Crystals of the NiAs type: lattice parameter a and elastic constant C33

The lattice parameter a and elastic constant C33 below are computed values. We got them with r2SCAN in the unnamed code, for 8 crystals of the NiAs type. Everything is calculated except the mean atomic mass. That one you read off the formula.

<table>
<tr><th>crystal</th><th>a (Å)</th><th>mean atomic mass (u)</th><th>C33 (GPa)</th></tr>
<tr><td>HfN</td><td>3.14</td><td>96.25</td><td>580.0</td></tr>
<tr><td>AlP</td><td>3.59</td><td>28.98</td><td>226.6</td></tr>
<tr><td>PtAs</td><td>3.88</td><td>135.00</td><td>295.2</td></tr>
<tr><td>PtSn</td><td>4.14</td><td>156.90</td><td>301.3</td></tr>
<tr><td>PtSb</td><td>4.18</td><td>158.42</td><td>247.0</td></tr>
<tr><td>InAu</td><td>4.28</td><td>155.89</td><td>125.2</td></tr>
<tr><td>AuSn</td><td>4.36</td><td>157.84</td><td>152.6</td></tr>
<tr><td>PtBi</td><td>4.38</td><td>202.03</td><td>219.2</td></tr>
</table>

For the lattice parameter a, the two ends are PtBi at 4.38 Å and HfN at 3.14 Å. Put the mean atomic mass next to the lattice parameter a. Mostly, when one goes up, so does the other. Here's an exception. The mean atomic mass of HfN, 96.25 u, is higher than the 28.98 u of AlP. Even so, the lattice parameter a of HfN is smaller: 3.14 Å, where AlP has 3.59 Å. In the series PtAs 3.88 Å, PtSb 4.18 Å, PtBi 4.38 Å, only one element changes, going down the group. And the lattice parameter a climbs every step of the way.